We calculate band gaps for 6 crystals of space group F-43m that contain nitrogen with HSE06, running VASP, and list the results below. Before these calculations, another method, PBEsol, relaxes the crystal structures. The mean atomic mass follows from the formula of each crystal and is no output of the calculations.

| crystal | mean atomic mass (u) | band gap (eV) |
|---|---|---|
| TiSi5N8 | 21.5 | 4.62 |
| Si5PbN8 | 32.8 | 3.71 |
| ZrSi5N8 | 24.6 | 4.49 |
| HfSi5N8 | 30.8 | 4.54 |
| ScAl6GaN8 | 24.3 | 4.62 |
| Si5CN8 | 18.9 | 3.34 |

Comparing the band gap with the mean atomic mass across the table reveals no clear pattern.